Effective hole mass and band gap across crystals that contain oxygen

The table below lists 9 crystals that contain oxygen with their effective hole mass and band gap, all of them calculated with TASK in GPAW 26.7.0. Before any of this, the structures had been relaxed with a different method, PBEsol.

| crystal | structure | hole mass (mₑ) | band gap (eV) |
|---|---|---|---|
| Y2TeO2 | I4/mmm | 0.4 | 2.2 |
| ZrTiSn2O6 | I4mm | 0.5 | 2.2 |
| ZrSnO3 | P4mm | 0.6 | 2.4 |
| AlGaO3 | R3m | 0.9 | 4.7 |
| Ba2TiPbO6 | Fm-3m | 1.2 | 2.2 |
| SiGe2SnO8 | Imm2 | 1.3 | 3.3 |
| MgZnSn2O6 | R3 | 2.2 | 3.6 |
| AlGa3O6 | Cm | 3.1 | 4.5 |
| Na3ClO | Pm-3m | 3.2 | 4.7 |

The effective hole mass and the band gap go the same way on the whole, in that the larger the one, the larger the other, as a rule rather than without fail. An exception is MgZnSn2O6: its effective hole mass is larger than that of AlGaO3 (2.2 mₑ against 0.9 mₑ), yet its band gap is smaller (3.6 eV against 4.7 eV).